## Volume per atom, formation energy and density of crystals that contain selenium from calculation

We calculate the volume per atom, formation energy and density of 15 crystals that contain selenium with MACE-MPA-0, using MACE, and collect the results in the table below. Unlike the other columns, the mean atomic mass comes from the chemical formula, not from a calculation.

| crystal | structure | mean atomic mass (u) | volume per atom (Å³) | formation energy (eV/atom) | density (g/cm³) |
|---|---|---|---|---|---|
| B2SeC | I-42d | 28.2 | 10.24 | 0.10 | 4.566 |
| Mg4Te2SeS | R3m | 57.9 | 29.65 | -1.08 | 3.244 |
| SnSeS | C2 | 76.6 | 31.11 | -0.32 | 4.087 |
| SnPSe3 | P2_1/c | 77.3 | 27.79 | -0.27 | 4.620 |
| ScGeSbSe4 | I-4m2 | 79.3 | 25.25 | -0.65 | 5.215 |
| Zr3TiSe8 | P-43m | 79.4 | 23.83 | -1.03 | 5.536 |
| Mg2Ge2Te3Se3 | Cm | 81.4 | 27.84 | -0.43 | 4.852 |
| Ge2Sn2TeSeS2 | Pmm2 | 81.7 | 26.36 | -0.25 | 5.145 |
| TiSnSe | P3m1 | 81.8 | 21.61 | -0.54 | 6.289 |
| ZrSe2 | P2_1/c | 83.1 | 23.48 | -1.21 | 5.873 |
| MgCdSn2Se4 | Cmmm | 86.3 | 25.21 | -0.61 | 5.680 |
| Cd3Se2S | R3 | 87.9 | 28.90 | -0.64 | 5.049 |
| La2HfSe2N2 | P-6m2 | 91.8 | 21.30 | -1.25 | 7.154 |
| InAgSe2 | P3m1 | 95.2 | 29.29 | -0.37 | 5.395 |
| ZnCdTeSe | I2_12_12_1 | 96.1 | 29.75 | -0.57 | 5.364 |

In general, a higher density goes with a higher mean atomic mass in this table. The tendency breaks for Zr3TiSe8 and Cd3Se2S. With 5.536 g/cm³ against 5.049 g/cm³, the density of Zr3TiSe8 is higher, yet its mean atomic mass (79.4 u) is lower than that of Cd3Se2S (87.9 u). Why is Cd3Se2S less dense than Zr3TiSe8 when its atoms weigh more? Its atoms occupy 28.90 Å³ each, while those of Zr3TiSe8 occupy 23.83 Å³, and this more than makes up for the extra mass.

Calculations like these leave open whether every crystal in the list can be made, and some of them exist only on paper.